Maximum atomic spin moment, density and formation energy of crystals of space group I4/m: calculated values

We calculated the maximum atomic spin moment, density and formation energy of 8 crystals of space group I4/m with PBE, using SIESTA, and collected the results in the table below.

| crystal | max. spin moment of an atom (μB) | density (g/cm³) | formation energy (eV/atom) |
|---|---|---|---|
| Na4RhO4 | 1.511 | 3.42 | -1.26 |
| Na4RuO4 | 1.279 | 3.43 | -1.33 |
| VO2 | 1.032 | 3.80 | -2.47 |
| Ca2RuSnO6 | 1.370 | 5.22 | -1.97 |
| Sr2ZrRuO6 | 1.362 | 5.76 | -2.67 |
| Sr2RuSnO6 | 1.350 | 6.13 | -2.01 |
| Sr2HfRuO6 | 1.344 | 6.95 | -2.76 |
| RuSnPb2O6 | 1.323 | 8.88 | -1.14 |

The extremes of the density were 8.88 g/cm³ for RuSnPb2O6 and 3.42 g/cm³ for Na4RhO4. The values gave no indication of a clear link between the density and the formation energy.